A look at shear modulus and formation energy in crystals that contain tantalum

The table below lists the shear modulus and formation energy of 11 crystals that contain tantalum, all calculated with PET-OMAD-S in UPET.

```
crystal	shear modulus (GPa)	formation energy (eV/atom)
TaVWN3 (Amm2)	191.75	-1.031
Ta2Nb4C3 (P-3m1)	77.07	-0.581
HfTa2Nb2C5 (Imm2)	152.06	-0.753
Ta2MoB6 (R-3m)	176.07	-0.589
TiTa2WSi4Ge4 (C222)	109.91	-0.391
TaNb2Al2W3 (C2)	88.38	-0.101
TaNbW2 (F-43m)	67.29	-0.050
HfTaC2 (C2/m)	168.72	-0.900
Zr2Ta2SiC3 (R3m)	90.51	-0.760
Ta2W2Si3Ge (Pmm2)	64.31	-0.192
YTaGa3Ag3 (P-4m2)	40.91	-0.143
```

No crystal in the table exceeds the shear modulus of TaVWN3, at 191.75 GPa, and none falls below that of YTaGa3Ag3, at 40.91 GPa. Here shear modulus and formation energy pull in opposite directions. Where the shear modulus is higher, the formation energy is usually lower. Not every crystal fits. Ta2MoB6 has a shear modulus of 176.07 GPa and Zr2Ta2SiC3 one of 90.51 GPa, so the shear modulus of Ta2MoB6 is higher. Yet the formation energy of Ta2MoB6 is higher: -0.589 eV/atom against -0.760 eV/atom.